For each of 7 elemental crystals, the mean nearest-neighbour distance, elastic constant C11, elastic constant C12 and Young's modulus were calculated with PBE, using CP2K, and are entered in the table.

```
crystal,mean nearest-neighbour distance (Å),C11 (GPa),C12 (GPa),Young's modulus (GPa)
Cu (P6_3/mmc),2.58,216.6,129.0,129.22
Re (hcp),2.75,621.5,276.6,461.53
Ir (hcp),2.73,619.1,208.6,399.87
As (R-3m),2.55,128.5,36.8,65.72
Au (hcp),2.91,189.2,138.4,72.97
Sb (R-3m),2.96,87.3,23.0,55.34
K (bcc),4.57,4.0,3.4,3.25
```

The order by Young's modulus and the order by elastic constant C11 are identical for every entry. Of all entries, Re shows the highest Young's modulus (461.53 GPa) and K the lowest (3.25 GPa).